The table below lists the volume per atom and band gap on the k-point mesh of 7 crystals that contain silicon, which we calculate with PBE+U in VASP. A gap below 0.1 eV counts as zero. Unlike the other values, the mean atomic mass follows directly from the formula.

```json
[
  {"crystal": "Li5NiSi2O8", "structure": "C2", "mean atomic mass (u)": 17.3, "volume per atom (Å³)": 10.65, "gap on the k-point mesh (eV)": 1.17},
  {"crystal": "CaNiSi2O6", "structure": "C2/c", "mean atomic mass (u)": 25.1, "volume per atom (Å³)": 11.29, "gap on the k-point mesh (eV)": 4.53},
  {"crystal": "K2CoSiO4", "structure": "Pc", "mean atomic mass (u)": 28.7, "volume per atom (Å³)": 15.38, "gap on the k-point mesh (eV)": 2.78},
  {"crystal": "TmCrSi2O7", "structure": "Cmme", "mean atomic mass (u)": 35.4, "volume per atom (Å³)": 10.61, "gap on the k-point mesh (eV)": 1.57},
  {"crystal": "Gd2Mo4Si3C3", "structure": "Cmcm", "mean atomic mass (u)": 68.2, "volume per atom (Å³)": 14.42, "gap on the k-point mesh (eV)": 0.00},
  {"crystal": "Gd3Si3Ge2", "structure": "P-62c", "mean atomic mass (u)": 87.7, "volume per atom (Å³)": 21.10, "gap on the k-point mesh (eV)": 0.00},
  {"crystal": "Eu2Tb3Si3B", "structure": "P6_3/mcm", "mean atomic mass (u)": 97.3, "volume per atom (Å³)": 24.10, "gap on the k-point mesh (eV)": 0.00}
]
```

As a rule, where the mean atomic mass is higher, the band gap on the k-point mesh is smaller. The tendency does not hold for K2CoSiO4 and Li5NiSi2O8. With 28.7 u against 17.3 u, K2CoSiO4 has the higher mean atomic mass, yet its band gap on the k-point mesh (2.78 eV) is larger than that of Li5NiSi2O8 (1.17 eV). Keep in mind that the calculations do not tell us which of these crystals can be made. Some of them exist only on paper.